Listed here are 14 films that contain zirconium with their work function and surface energy. The values were calculated with PBEsol, using Quantum ESPRESSO 7.5.

```json
[
  {"crystal": "ZrHfSi2(010)", "crystal structure": "Pmc2_1", "film": "10.5 Å", "work function (eV)": 3.93, "surface energy (J/m²)": 2.529},
  {"crystal": "ZrSi(010)", "crystal structure": "Cmcm", "film": "19.8 Å", "work function (eV)": 3.24, "surface energy (J/m²)": 2.247},
  {"crystal": "ZrGeSb(100)", "crystal structure": "P4/nmm", "film": "7.6 Å", "work function (eV)": 4.08, "surface energy (J/m²)": 1.478},
  {"crystal": "ZrHf3N4(11-20)", "crystal structure": "R-3m", "film": "8.0 Å", "work function (eV)": 3.60, "surface energy (J/m²)": 3.026},
  {"crystal": "ZrC(001)", "crystal structure": "rock salt", "film": "14.0 Å", "work function (eV)": 4.05, "surface energy (J/m²)": 1.824},
  {"crystal": "Zr2Si(100)", "crystal structure": "I4/mcm", "film": "13.1 Å", "work function (eV)": 2.93, "surface energy (J/m²)": 2.655},
  {"crystal": "ZrCuSi2(100)", "crystal structure": "P4/nmm", "film": "7.4 Å", "work function (eV)": 4.38, "surface energy (J/m²)": 2.130},
  {"crystal": "ZrAlNi(10-10)", "crystal structure": "P-62m", "film": "5.9 Å", "work function (eV)": 3.69, "surface energy (J/m²)": 2.345},
  {"crystal": "ZrHfN2(110)", "crystal structure": "P4/mmm", "film": "9.0 Å", "work function (eV)": 2.25, "surface energy (J/m²)": 1.686},
  {"crystal": "Zr2NiPt(010)", "crystal structure": "Amm2", "film": "6.7 Å", "work function (eV)": 3.63, "surface energy (J/m²)": 2.009},
  {"crystal": "ZrTiN2(11-20)", "crystal structure": "R-3m", "film": "4.7 Å", "work function (eV)": 3.10, "surface energy (J/m²)": 2.967},
  {"crystal": "ZrTi5N6(100)", "crystal structure": "C2/m", "film": "6.4 Å", "work function (eV)": 3.08, "surface energy (J/m²)": 1.702},
  {"crystal": "ZrGe2(001)", "crystal structure": "Cmcm", "film": "7.5 Å", "work function (eV)": 4.21, "surface energy (J/m²)": 1.402},
  {"crystal": "ZrHf4N5(010)", "crystal structure": "Immm", "film": "9.0 Å", "work function (eV)": 2.27, "surface energy (J/m²)": 1.757}
]
```

Of the crystals listed, ZrCuSi2(100) has the largest work function, at 4.38 eV, and ZrHfN2(110) the smallest, at 2.25 eV. The work function and the surface energy show no clear relation in this table. ZrHf3N4(11-20) and Zr2NiPt(010) have almost the same work function (3.60 eV and 3.63 eV), but their surface energies differ clearly: 3.026 J/m² against 2.009 J/m².